The density, minimum direct gap and volume per atom of crystals that contain molybdenum from calculations

In this section we compare 6 crystals that contain molybdenum. With PBEsol in the unnamed plane-wave code, we calculate their density, minimum direct gap and volume per atom, which the table lists. We do not calculate the mean atomic mass. We take it from the formula of each crystal.

```json
[
  {"crystal": "CsCuMoS4", "structure": "F-43m", "mean atomic mass (u)": 60.09, "density (g/cm³)": 2.70, "minimum direct gap (eV)": 1.508, "volume per atom (Å³)": 36.9},
  {"crystal": "Ta2MoO8", "structure": "Cmm2", "mean atomic mass (u)": 53.26, "density (g/cm³)": 6.42, "minimum direct gap (eV)": 1.622, "volume per atom (Å³)": 13.8},
  {"crystal": "HfMoO5", "structure": "I4mm", "mean atomic mass (u)": 50.63, "density (g/cm³)": 4.41, "minimum direct gap (eV)": 0.959, "volume per atom (Å³)": 19.0},
  {"crystal": "ZnMoN2", "structure": "P6_3/mmc", "mean atomic mass (u)": 47.34, "density (g/cm³)": 8.15, "minimum direct gap (eV)": 1.545, "volume per atom (Å³)": 9.6},
  {"crystal": "MoTe3O12", "structure": "P4/m", "mean atomic mass (u)": 41.92, "density (g/cm³)": 5.37, "minimum direct gap (eV)": 0.864, "volume per atom (Å³)": 13.0},
  {"crystal": "K2TiMoO6", "structure": "Amm2", "mean atomic mass (u)": 31.80, "density (g/cm³)": 4.23, "minimum direct gap (eV)": 1.327, "volume per atom (Å³)": 12.5}
]
```

The largest volume per atom we find is that of CsCuMoS4, 36.9 Å³, and the smallest volume per atom is that of ZnMoN2, 9.6 Å³. Most crystals follow one pattern here: the higher the mean atomic mass, the larger the volume per atom. Ta2MoO8 does not follow this trend. Its mean atomic mass is higher than that of HfMoO5 (53.26 u against 50.63 u), but its volume per atom is smaller (13.8 Å³ against 19.0 Å³).